# The ionisation energy, surface energy and minimum direct gap of films with (110) faces

Here we summarize r2SCAN+D4 calculations in the unnamed code of the ionisation energy, surface energy and minimum direct gap for 9 films with (110) faces.

```json
[
  {"crystal": "MgF2(110)", "crystal structure": "rutile", "film": "9.8 Å", "ionisation energy (eV)": 9.2, "surface energy (J/m²)": 0.9, "minimum direct gap (eV)": 6.9},
  {"crystal": "AgGaS2(110)", "crystal structure": "I-42d", "film": "4.1 Å", "ionisation energy (eV)": 6.5, "surface energy (J/m²)": 0.5, "minimum direct gap (eV)": 3.1},
  {"crystal": "BP(110)", "crystal structure": "zinc blende", "film": "8.0 Å", "ionisation energy (eV)": 5.9, "surface energy (J/m²)": 2.3, "minimum direct gap (eV)": 1.4},
  {"crystal": "BeTe(110)", "crystal structure": "zinc blende", "film": "13.9 Å", "ionisation energy (eV)": 5.5, "surface energy (J/m²)": 0.6, "minimum direct gap (eV)": 2.6},
  {"crystal": "Cu2SiS3(110)", "crystal structure": "Cmc2_1", "film": "10.9 Å", "ionisation energy (eV)": 5.4, "surface energy (J/m²)": 0.6, "minimum direct gap (eV)": 1.8},
  {"crystal": "Mg3ZnO4(110)", "crystal structure": "P4/mmm", "film": "10.6 Å", "ionisation energy (eV)": 4.9, "surface energy (J/m²)": 1.2, "minimum direct gap (eV)": 3.6},
  {"crystal": "MgO(110)", "crystal structure": "rock salt", "film": "9.0 Å", "ionisation energy (eV)": 4.8, "surface energy (J/m²)": 2.6, "minimum direct gap (eV)": 2.7},
  {"crystal": "GaSb(110)", "crystal structure": "zinc blende", "film": "8.8 Å", "ionisation energy (eV)": 4.7, "surface energy (J/m²)": 0.7, "minimum direct gap (eV)": 1.3},
  {"crystal": "MgZnO2(110)", "crystal structure": "P4/mmm", "film": "12.7 Å", "ionisation energy (eV)": 4.6, "surface energy (J/m²)": 1.1, "minimum direct gap (eV)": 3.5}
]
```

Across the table, the minimum direct gap does not follow the ionisation energy in any obvious way. Of all the crystals listed, MgF2(110) has the largest minimum direct gap (6.9 eV) and GaSb(110) the smallest (1.3 eV). Crystals that contain magnesium, 4 in this table, average 4.2 eV in minimum direct gap, while the others average 2.0 eV.